**Table of elastic constant C11, density of states near the Fermi level and shear modulus for crystals of space group Pm-3m**

For 17 crystals of space group Pm-3m, the elastic constant C11, density of states near the Fermi level and shear modulus were computed with LDA, using CP2K. The results are given in the table.

| crystal | C11 (GPa) | DOS within 0.2 eV of the Fermi level (states/eV per atom) | shear modulus (GPa) |
|---|---|---|---|
| CdSn3S4 | 156.70 | 0.16 | 33 |
| ZnSn3S4 | 157.55 | 0.20 | 32 |
| Hg3NF3 | 166.04 | 0.11 | 19 |
| Sc3InB | 167.59 | 0.98 | 57 |
| Ge | 170.72 | 0.45 | 28 |
| As | 202.92 | 0.41 | 43 |
| Sc3BBi | 206.61 | 0.49 | 71 |
| Si | 207.64 | 0.42 | 30 |
| Cr3GaP | 333.81 | 0.84 | 50 |
| Ti3CdC | 357.19 | 0.68 | 112 |
| Sc4CN3 | 408.28 | 0.23 | 147 |
| Cr3InN | 492.53 | 1.07 | 133 |
| LaB6 | 500.21 | 0.12 | 139 |
| ZnCo3C | 521.70 | 0.81 | 130 |
| Cr3AlN | 544.59 | 1.03 | 126 |
| Cr3GaN | 561.85 | 0.95 | 132 |
| Zr4CN3 | 608.64 | 0.28 | 180 |

Zr4CN3 has the highest shear modulus in the table (180 GPa), and Hg3NF3 the lowest (19 GPa). The shear modulus and the elastic constant C11 tend to go together in this table: a higher shear modulus usually comes with a higher elastic constant C11. Sc3InB and Si go against this trend. Sc3InB has the higher shear modulus of the two (57 GPa against 30 GPa), yet its elastic constant C11 (167.59 GPa) is lower than that of Si (207.64 GPa). Likewise, Sc4CN3 has a higher shear modulus than Cr3AlN (147 GPa and 126 GPa), but its elastic constant C11 is lower than that of Cr3AlN: 408.28 GPa for Sc4CN3 compared with 544.59 GPa for Cr3AlN. The series Cr3AlN 126 GPa, Cr3GaN 132 GPa, Cr3InN 133 GPa replaces one element by the next one down its group each time. The shear modulus goes up at each step.